Listed below are the mean nearest-neighbour distance and density of 16 crystals of three elements. The numbers come from calculations with PBE+D4 as the method and the unnamed code as the code.

| crystal | mean nearest-neighbour distance (Å) | density (g/cm³) |
|---|---|---|
| GaInN2 (R-3m) | 2.19 | 8.00 |
| Hg2TeSe (R3m) | 2.71 | 7.84 |
| MgZn2O3 (P-3m1) | 2.13 | 5.77 |
| Cd2TeSe (R3m) | 2.69 | 5.69 |
| In2TeSe (R3m) | 2.75 | 5.64 |
| Zn2TeSe (R3m) | 2.50 | 5.51 |
| Ga2TeSe (R3m) | 2.51 | 5.36 |
| In2AsP (P-4m2) | 2.59 | 5.17 |
| Ga2AsP (P-4m2) | 2.39 | 4.78 |
| As2SeS2 (Cm) | 2.43 | 4.57 |
| Al2AsN (P3m1) | 2.24 | 4.23 |
| Al2TeSe (R3m) | 2.55 | 3.95 |
| Al2AsP (P-4m2) | 2.40 | 3.09 |
| Al2PN (P3m1) | 2.11 | 3.04 |
| KLiSe (P4/nmm) | 2.86 | 2.87 |
| AlB3N4 (Imm2) | 1.50 | 2.35 |

Of all crystals in the table, GaInN2 has the highest density, at 8.00 g/cm³, and AlB3N4 the lowest, at 2.35 g/cm³. The mean nearest-neighbour distance and the density show no clear relation in this table.